Table of calculated density, elastic constant C13, maximum zone-centre phonon frequency without LO shift and volume per atom for crystals that contain antimony

The density, elastic constant C13, maximum zone-centre phonon frequency without LO shift and volume per atom reported here for 12 crystals that contain antimony are calculated values. They were obtained with SevenNet, using SevenNet-0.

| crystal | density (g/cm³) | C13 (GPa) | max. phonon at Γ, no LO shift (cm⁻¹) | volume per atom (Å³) |
|---|---|---|---|---|
| Al4SbAsP2 (P-42m) | 3.3 | 60.24 | 374.40 | 23.279 |
| Al3InSb2P2 (R3m) | 3.9 | 33.64 | 423.86 | 26.836 |
| Al6Sb5As (P3m1) | 4.0 | 36.77 | 306.37 | 29.056 |
| AlGa2InSb4 (R3m) | 5.0 | 30.26 | 273.32 | 31.706 |
| VSbO4 (I-4m2) | 5.0 | 97.73 | 651.75 | 12.986 |
| In5Sb3P2 (I-4m2) | 5.1 | 33.97 | 266.86 | 32.302 |
| InB3Sb2P2 (R3m) | 5.2 | 63.40 | 691.28 | 18.151 |
| InSb (wurtzite) | 5.4 | 25.66 | 153.81 | 36.554 |
| In3Sb2P (I4/mmm) | 6.4 | 33.39 | 234.22 | 26.694 |
| Ba2TaSbO6 (P4/mmm) | 7.3 | 59.73 | 563.59 | 15.382 |
| Ag2BiSb (P-6m2) | 8.9 | 60.68 | 171.06 | 25.362 |
| Au5HgSbO6 (P-31c) | 11.7 | 83.97 | 567.87 | 15.371 |

The elastic constant C13 ranges from 25.66 GPa for InSb to 97.73 GPa for VSbO4. In general, a higher elastic constant C13 is accompanied by a smaller volume per atom.

An exception to this trend is Al6Sb5As: its elastic constant C13 is higher than that of In3Sb2P (36.77 GPa vs 33.39 GPa), yet its volume per atom is larger (29.056 Å³ vs 26.694 Å³). A mean elastic constant C13 of 80.48 GPa is obtained for the 3 crystals that contain oxygen, compared with 42.00 GPa for the rest. Ba2TaSbO6 and Ag2BiSb have nearly the same elastic constant C13 (59.73 GPa and 60.68 GPa), but their volumes per atom differ clearly (15.382 Å³ and 25.362 Å³).